For 10 cadmium-doped crystals, the substitution energy, distance to the site's neighbours and change in volume per atom were calculated with PET-MAD-S 1.6 using UPET, and the results are collected in the following table.

```
crystal    crystal structure                      defect  substitution energy (eV)  mean distance to neighbours (Å)  change in volume (%)
NaBi                  P4/mmm  Cd-doped, cell of 32 atoms                      0.41                            3.415                 -0.49
In                       bcc  Cd-doped, cell of 32 atoms                      0.13                            3.170                 -0.42
PbTe               rock salt  Cd-doped, cell of 32 atoms                      0.34                            3.168                 -1.26
Al3In                 I4/mmm  Cd-doped, cell of 32 atoms                      0.14                            3.011                  1.08
MgRuSn4               I4/mcm  Cd-doped, cell of 24 atoms                      0.89                            3.000                  0.77
TaNbGa6               P4/mmm  Cd-doped, cell of 32 atoms                      1.13                            2.856                  1.37
Al3Ru2                I4/mmm  Cd-doped, cell of 45 atoms                      2.54                            2.822                  1.03
InCuSe2                I-42d  Cd-doped, cell of 32 atoms                      0.18                            2.635                 -0.17
AlGa2AsN2               P3m1  Cd-doped, cell of 24 atoms                      2.38                            2.240                  3.02
Ba2AlSbO6              Fm-3m  Cd-doped, cell of 40 atoms                      6.01                            2.144                  4.27
```

A larger distance to the site's neighbours usually goes together with a smaller change in volume per atom in this table. A case that does not fit is that of Cd-doped Al3In and Cd-doped InCuSe2. The distance to the site's neighbours is 3.011 Å for Cd-doped Al3In and 2.635 Å for Cd-doped InCuSe2, and the change in volume per atom is 1.08 % and -0.17 %, so the crystal with the larger distance to the site's neighbours here has the larger change in volume per atom. Averaged over the 4 crystals that contain aluminium, the change in volume per atom is 2.35 %. For the remaining crystals the mean is -0.03 %.

The defect energies are for neutral defects, with atoms exchanged with the pure elements.